Below are Young's modulus, transverse speed of sound and mean nearest-neighbour distance of 14 crystals that contain nickel. All values were calculated with MACE-MPA-0 in MACE 0.3.16.

```
crystal           structure  Young's modulus (GPa)  transverse speed of sound (km/s)  mean nearest-neighbour distance (Å)
CoNi3SiGe3               Pm                  171.5                              2.91                                2.333
Fe5Ni                  Cmmm                  209.4                              3.18                                2.475
Ni4N                  P-43m                   42.8                              1.36                                1.741
ZrNi6Si6             P6/mmm                  269.5                              4.10                                2.391
NaLiNi2O4              P2/m                  165.0                              3.74                                1.995
FeCoNi5Pd            P4/mmm                  258.2                              3.31                                2.506
MnZn4Ni3             P4/mmm                  146.6                              2.61                                2.539
MnFeCo2Ni4            P-4m2                  249.3                              3.39                                2.500
NiRuGe2              Pmc2_1                  180.8                              2.83                                2.434
Fe3Co4Ni5            P4/mmm                  215.8                              3.10                                2.503
Fe3Co2Ni              P-3m1                  205.6                              3.09                                2.472
NiPd3Pt2Si2Ge            Pm                  126.4                              1.99                                2.425
NiReSb         half-Heusler                   74.2                              1.47                                2.544
AlNiCu2                R-3m                  151.8                              2.86                                2.550
```

Of all entries, ZrNi6Si6 has the highest transverse speed of sound, 4.10 km/s, and Ni4N the lowest transverse speed of sound, 1.36 km/s. Crystals with a higher Young's modulus mostly have a higher transverse speed of sound, with some exceptions. Compare Fe3Co4Ni5 and NaLiNi2O4. Fe3Co4Ni5 has a higher Young's modulus (215.8 GPa vs 165.0 GPa), but its transverse speed of sound is lower: 3.10 km/s vs 3.74 km/s.